The table below lists the band gap, ionisation energy and electron affinity of 18 films that contain oxygen, calculated with PBEsol in VASP.

```json
[
  {"crystal": "La2ZnNiO6(11-20)", "crystal structure": "R-3", "film": "5.5 Å", "band gap (eV)": 0.29, "ionisation energy (eV)": 6.038, "electron affinity (eV)": 5.75},
  {"crystal": "PbO2(100)", "crystal structure": "rutile", "film": "12.5 Å", "band gap (eV)": 0.28, "ionisation energy (eV)": 7.674, "electron affinity (eV)": 7.40},
  {"crystal": "ZnGa2S3O(101)", "crystal structure": "–", "film": "9 Å, O at the surface", "band gap (eV)": 2.30, "ionisation energy (eV)": 6.507, "electron affinity (eV)": 4.20},
  {"crystal": "GeO2(110)", "crystal structure": "rutile", "film": "15.7 Å", "band gap (eV)": 1.42, "ionisation energy (eV)": 7.814, "electron affinity (eV)": 6.39},
  {"crystal": "ZrO2(001)", "crystal structure": "P4_2/mnm", "film": "6.5 Å", "band gap (eV)": 3.95, "ionisation energy (eV)": 6.498, "electron affinity (eV)": 2.55},
  {"crystal": "Si4SbN3O2(110)", "crystal structure": "–", "film": "9 Å, Sb at the surface", "band gap (eV)": 0.66, "ionisation energy (eV)": 4.978, "electron affinity (eV)": 4.32},
  {"crystal": "ZnCdO2(11-20)", "crystal structure": "P3m1", "film": "6.7 Å", "band gap (eV)": 0.91, "ionisation energy (eV)": 5.855, "electron affinity (eV)": 4.95},
  {"crystal": "ZrSiO4(001)", "crystal structure": "–", "film": "8 Å, O at the surface", "band gap (eV)": 4.12, "ionisation energy (eV)": 7.434, "electron affinity (eV)": 3.32},
  {"crystal": "TiGeO4(100)", "crystal structure": "I-4m2", "film": "5.6 Å", "band gap (eV)": 2.27, "ionisation energy (eV)": 6.780, "electron affinity (eV)": 4.51},
  {"crystal": "Li3AlGa2O6(010)", "crystal structure": "C2/m", "film": "4.3 Å", "band gap (eV)": 2.07, "ionisation energy (eV)": 5.379, "electron affinity (eV)": 3.31},
  {"crystal": "NaLiAl2O4(010)", "crystal structure": "C2/m", "film": "5.7 Å", "band gap (eV)": 3.59, "ionisation energy (eV)": 5.589, "electron affinity (eV)": 2.00},
  {"crystal": "Li2SnO3(100)", "crystal structure": "Cmc2_1", "film": "5.0 Å", "band gap (eV)": 2.48, "ionisation energy (eV)": 6.221, "electron affinity (eV)": 3.74},
  {"crystal": "HfTiO4(001)", "crystal structure": "C2/m", "film": "19.4 Å", "band gap (eV)": 3.14, "ionisation energy (eV)": 6.755, "electron affinity (eV)": 3.61},
  {"crystal": "Na3VO4(100)", "crystal structure": "I-42m", "film": "10.0 Å", "band gap (eV)": 2.78, "ionisation energy (eV)": 5.312, "electron affinity (eV)": 2.53},
  {"crystal": "ScTaO4(100)", "crystal structure": "Cmmm", "film": "6.7 Å", "band gap (eV)": 1.31, "ionisation energy (eV)": 6.995, "electron affinity (eV)": 5.69},
  {"crystal": "Mg4CdO5(010)", "crystal structure": "Immm", "film": "6.5 Å", "band gap (eV)": 2.22, "ionisation energy (eV)": 5.052, "electron affinity (eV)": 2.83},
  {"crystal": "SrCaO2(11-20)", "crystal structure": "P-6m2", "film": "6.8 Å", "band gap (eV)": 1.08, "ionisation energy (eV)": 2.215, "electron affinity (eV)": 1.14},
  {"crystal": "SnO2(001)", "crystal structure": "Pbcn", "film": "13.1 Å", "band gap (eV)": 0.57, "ionisation energy (eV)": 7.326, "electron affinity (eV)": 6.75}
]
```

At the top of the range for ionisation energy was GeO2(110) with 7.814 eV. At the bottom was SrCaO2(11-20) with 2.215 eV. There was a general trend in the table for the electron affinity to be larger when the ionisation energy was higher. The trend did not hold for ZrSiO4(001) and La2ZnNiO6(11-20): ZrSiO4(001) had the higher ionisation energy (7.434 eV, against 6.038 eV for La2ZnNiO6(11-20)), but its electron affinity, 3.32 eV, was smaller than that of La2ZnNiO6(11-20), 5.75 eV.